## Crystals with the Heusler structure that contain silicon: density and mean nearest-neighbour distance

For this report I calculated the density and mean nearest-neighbour distance of 12 crystals with the Heusler structure that contain silicon, using SevenNet-l3i5 in SevenNet, and the results are gathered in the table below. The mean atomic mass in the table is not a calculated result, as it follows directly from the chemical formula.

```
crystal  density (g/cm³)  mean nearest-neighbour distance (Å)  mean atomic mass (u)
BeCo2Si             6.68                                 2.32                    39
MnCo2Si             7.47                                 2.44                    50
Zr2TiSi             5.82                                 2.88                    65
Ni2OsSi            11.44                                 2.51                    84
CoNi2Si             8.11                                 2.39                    51
MgIr2Si            13.19                                 2.61                   109
MnRu2Si             9.11                                 2.56                    71
CrCo2Si             7.35                                 2.44                    49
MnFe2Si             7.41                                 2.42                    49
VCo2Si              7.16                                 2.46                    49
Co2WSi             11.23                                 2.51                    82
FeCo2Si             7.52                                 2.44                    50
```

Zr2TiSi comes out with the largest mean nearest-neighbour distance in the table, 2.88 Å, whilst BeCo2Si has the smallest mean nearest-neighbour distance, 2.32 Å. In most cases a higher mean atomic mass goes with a larger mean nearest-neighbour distance. CoNi2Si and VCo2Si are a case where the tendency fails, since CoNi2Si has the higher mean atomic mass (51 u compared with 49 u) but a mean nearest-neighbour distance that is smaller (2.39 Å compared with 2.46 Å). A further exception is found with Ni2OsSi and Zr2TiSi. Here Ni2OsSi has the higher mean atomic mass (84 u against 65 u), yet its mean nearest-neighbour distance is smaller than that of Zr2TiSi (2.51 Å against 2.88 Å).